### A survey of films that contain aluminium by calculated band gap and ionisation energy

Listed below are 11 films that contain aluminium, each with its band gap and ionisation energy as calculated with HSE06@PBE in GPAW. Prior to the calculations, LDA was used to relax the crystal structures.

| crystal | crystal structure | film | band gap (eV) | ionisation energy (eV) |
|---|---|---|---|---|
| GaAlSb2(11-20) | R3m | 8.6 Å | 1.144 | 4.9 |
| AlAgTe2(110) | I-42d | 6.6 Å | 1.199 | 5.9 |
| Al2In2As3P(010) | Cm | 10.2 Å | 1.453 | 5.5 |
| AlGaInAs3(11-20) | – | 8 Å, As at the surface | 1.686 | 5.5 |
| AlIn3As4(010) | Cm | 8.4 Å | 1.712 | 5.4 |
| Al3As2P(100) | I-4m2 | 7.9 Å | 1.890 | 5.9 |
| LuAl3O6(0001) | – | 9 Å, Lu at the surface | 2.130 | 3.3 |
| Ga3AlN4(010) | Cm | 4.7 Å | 2.762 | 6.3 |
| AlN(110) | zinc blende | 18.5 Å | 4.159 | 6.6 |
| Al3GaO6(0001) | – | 9 Å, Ga at the surface | 5.685 | 7.5 |
| Al2O3(0001) | R-3c | 8.6 Å | 6.380 | 7.7 |

Of the crystals listed, Al2O3(0001) has the highest ionisation energy, 7.7 eV, and LuAl3O6(0001) the lowest, 3.3 eV. Broadly, the ionisation energy and the band gap move in the same direction: the higher the one, the larger the other, with some exceptions. One exception is AlAgTe2(110): its ionisation energy is higher than that of LuAl3O6(0001) (5.9 eV against 3.3 eV), yet its band gap, 1.199 eV, is smaller than that of LuAl3O6(0001), 2.130 eV.